### Table of surface energy, density of states near the Fermi level and work function for films with (110) faces

This table contains 10 films with (110) faces. Their surface energy, density of states near the Fermi level and work function were computed with PBEsol in SIESTA 5.4.2.

| crystal | crystal structure | film | surface energy (J/m²) | DOS within 0.2 eV of the Fermi level (states/eV per atom) | work function (eV) |
|---|---|---|---|---|---|
| GaFe3(110) | Fm-3m | 8.0 Å | 2.391 | 0.943 | 4.61 |
| Ti(110) | fcc | 11.5 Å | 2.216 | 1.559 | 2.80 |
| LiIn2Ru(110) | Heusler | 6.8 Å | 1.191 | 0.571 | 4.12 |
| LaInCu2(110) | Heusler | 4.8 Å | 1.260 | 0.644 | 2.30 |
| MnFeNi2(110) | Pmmm | 4.0 Å | 2.744 | 0.947 | 4.42 |
| AlCo(110) | CsCl type | 8.0 Å | 2.558 | 0.729 | 4.79 |
| Al2NiCu(110) | P4/mmm | 10.2 Å | 1.681 | 0.339 | 4.54 |
| V(110) | bcc | 8.5 Å | 2.776 | 1.566 | 4.50 |
| RuSi(110) | CsCl type | 8.2 Å | 2.102 | 0.483 | 4.89 |
| MnFe2Ni3(110) | Pmmm | 6.1 Å | 2.707 | 0.960 | 4.76 |

In most cases, the density of states near the Fermi level is higher where the surface energy is higher. An exception is formed by MnFeNi2(110) and Ti(110): MnFeNi2(110) has the higher surface energy (2.744 J/m² against 2.216 J/m²), yet its density of states near the Fermi level is lower (0.947 states/eV per atom against 1.559 states/eV per atom). Nearly equal surface energy (2.744 J/m² for MnFeNi2(110), 2.776 J/m² for V(110)) does not imply similar density of states near the Fermi level here, as the values of 0.947 states/eV per atom and 1.566 states/eV per atom show. Values of density of states near the Fermi level extend from 0.339 states/eV per atom, calculated for Al2NiCu(110), up to 1.566 states/eV per atom, calculated for V(110).